## Films with (110) faces that contain arsenic and their calculated electron affinity, band gap, surface energy and mean nearest-neighbour distance

Calculated values of the electron affinity, band gap, surface energy and mean nearest-neighbour distance are reported here for 6 films with (110) faces that contain arsenic. All calculations used PBEsol as implemented in Quantum ESPRESSO 7.5.

\begin{tabular}{lrrrrrr}
\hline
crystal & crystal structure & film & electron affinity (eV) & band gap (eV) & surface energy (J/m²) & mean nearest-neighbour distance (Å) \\
\hline
InAs(110) & zinc blende & 8.6 Å & 4.07 & 0.8 & 0.54 & 2.6198 \\
Ga2InAs3(110) & Cmc2\_1 & 8.0 Å & 3.83 & 1.3 & 0.52 & 2.4538 \\
LiAsSe2(110) & C2/m & 5.4 Å & 4.76 & 0.4 & 0.17 & 2.4429 \\
Al2AsP(110) & Pmn2\_1 & 3.4 Å & 3.19 & 2.6 & 0.66 & 2.3245 \\
Cd2As2O7(110) & C2/m & 16.4 Å & 5.43 & 1.8 & 0.46 & 1.8085 \\
ScAsO4(110) & I4\_1/amd & 4.8 Å & 4.62 & 3.3 & 0.80 & 1.7846 \\
\hline
\end{tabular}

The table shows mean nearest-neighbour distance and band gap moving in opposite directions: where the mean nearest-neighbour distance is larger, the band gap is mostly smaller. The tendency does not hold for InAs(110) compared with LiAsSe2(110). Although the mean nearest-neighbour distance of InAs(110) is larger, 2.6198 Å as opposed to 2.4429 Å, its band gap of 0.8 eV is larger than the 0.4 eV of LiAsSe2(110). The largest band gap in the table belongs to ScAsO4(110) (3.3 eV). The smallest belongs to LiAsSe2(110) (0.4 eV). Cd2As2O7(110) and ScAsO4(110) have nearly the same mean nearest-neighbour distance (1.8085 Å and 1.7846 Å) but clearly different values of band gap (1.8 eV and 3.3 eV).